We have now calculated the band gaps for 16 crystals that contain lanthanum, using HSE06 in VASP 6.6.1, and the results are collected in the table. For the geometry, we relied on structures relaxed earlier with r2SCAN. Unlike the other columns, the mean atomic mass comes straight from the formula rather than from the calculations.

```
crystal                     band gap (eV)  mean atomic mass (u)
LaAlSe3 (cubic perovskite)          0.000                    81
LaLuSc2O6 (P-3m1)                   4.847                    50
LaLuS3 (Pnma)                       3.395                    82
KLaZr2O6 (P4/mmm)                   4.555                    46
LaNbO4 (P2/c)                       4.885                    49
La2HfS2N2 (P-6m2)                   0.924                    78
La2TiPbO6 (R-3)                     3.122                    63
LaBiO3 (P-3m1)                      3.504                    79
LaYCu2O4 (P2/m)                     3.667                    52
La3Y3Ta2O14 (C2)                    5.141                    58
La2YCu3O6 (C2/m)                    3.859                    54
La2BeSb2Te (P-6m2)                  1.228                   110
LaYIn2O6 (P4/mmm)                   3.021                    55
NaLi2LaBi2 (P-3m1)                  0.476                    99
LaHfNO2 (I2_12_12_1)                3.530                    73
KLaZrSnO6 (I-4)                     5.593                    48
```

Where the mean atomic mass is higher, the band gap is usually smaller. LaLuS3 and La2HfS2N2 go against this. The mean atomic mass of LaLuS3 is higher (82 u versus 78 u), but its band gap, 3.395 eV, is larger than the 0.924 eV of La2HfS2N2. The same happens with LaBiO3 and LaYIn2O6. At 79 u, LaBiO3 has the higher mean atomic mass (55 u for LaYIn2O6), and still its band gap of 3.504 eV is larger than the 3.021 eV found for LaYIn2O6. LaAlSe3 and LaLuS3 have almost the same mean atomic mass (81 u and 82 u), but their band gap differs clearly, 0.000 eV against 3.395 eV.